For this table we took 6 crystals of space group Fmm2 that contain germanium and ran PBE calculations in the unnamed plane-wave code to get their lattice parameter b, lattice parameter c and formation energy. The mean atomic mass in the table was not a calculated result. It followed directly from the formula.

| crystal | b (Å) | c (Å) | formation energy (eV/atom) | mean atomic mass (u) |
|---|---|---|---|---|
| Si4GeSn3 | 8.43 | 11.955 | 0.133 | 67.64 |
| Si4Ge3Sn | 8.09 | 11.429 | 0.061 | 56.12 |
| NiIr3Si2Ge2 | 7.38 | 10.315 | -0.309 | 104.60 |
| V4Co2Ni2SiGe3 | 7.81 | 11.062 | -0.335 | 57.08 |
| Co2Ni2Si7Ge | 7.67 | 10.901 | -0.395 | 42.04 |
| V4Co2Ni2Si3Ge | 7.74 | 10.956 | -0.404 | 49.66 |

Sorted by lattice parameter c, the crystals came out in exactly the same order as when sorted by lattice parameter b, with no exceptions. Looking down the lattice parameter c column, Si4GeSn3 came out on top with 11.955 Å, while NiIr3Si2Ge2 was at the other end with 10.315 Å.